### Table of density of states near the Fermi level and volume per atom for crystals of space group P6/mmm

I computed the density of states near the Fermi level and volume per atom of 9 crystals of space group P6/mmm at the RPBE level with SIESTA, and the table below summarizes the values. The column with the mean atomic mass is determined by the formula of each crystal rather than by the calculations.

| crystal | DOS within 0.2 eV of the Fermi level (states/eV per atom) | volume per atom (Å³) | mean atomic mass (u) |
|---|---|---|---|
| MgB2 | 0.238 | 9.898 | 15 |
| ScB2 | 0.308 | 10.181 | 22 |
| LaNi5 | 0.989 | 14.646 | 72 |
| LaCo5 | 1.645 | 14.881 | 72 |
| TaAl2 | 0.679 | 16.543 | 78 |
| NbAl2 | 0.632 | 16.651 | 49 |
| LaPd5 | 0.877 | 19.317 | 112 |
| CaHg5 | 0.369 | 25.194 | 174 |
| LaHg2 | 0.844 | 26.828 | 180 |

Crystals with a higher mean atomic mass tend to have a larger volume per atom as well, although the trend is not without exceptions. For LaNi5 and NbAl2, the trend is reversed: LaNi5 has the higher mean atomic mass of the two (72 u and 49 u), but the volume per atom of LaNi5 (14.646 Å³) is smaller than that of NbAl2 (16.651 Å³). I obtain the largest volume per atom for LaHg2, with 26.828 Å³, and the smallest for MgB2, with 9.898 Å³.